Formation energy, density, Poisson's ratio and Debye temperature of crystals of space group C2

The table lists formation energy, density, Poisson's ratio and Debye temperature for 9 crystals of space group C2. All values were calculated with PBEsol in the unnamed code.

```
crystal        formation energy (eV/atom)  density (g/cm³)  Poisson's ratio  elastic Debye temperature (K)
Li2In4Bi2SeS3                      -0.506              5.4           0.3266                         174.15
Zn2Cd4TeS5                         -0.625              5.0           0.3471                         237.00
Li2Ga2Se3S                         -0.925              4.0           0.3045                         254.05
Cd2Sn2AsP3                         -0.092              5.1           0.3008                         266.86
Ga3AsP2O12                         -1.960              3.7           0.2233                         357.31
Mg2Si2AsP3                         -0.384              2.7           0.3141                         407.03
Nb3AsP2                            -0.984              7.2           0.2604                         514.92
ZrTiSi3Ge                          -0.605              5.3           0.2078                         575.98
Si5C7                               0.299              3.2           0.1868                        1139.75
```

Where the Debye temperature is higher, the Poisson's ratio is mostly lower. An exception: Mg2Si2AsP3 has a higher Debye temperature than Cd2Sn2AsP3 (407.03 K against 266.86 K), yet its Poisson's ratio of 0.3141 is higher than the 0.3008 of Cd2Sn2AsP3.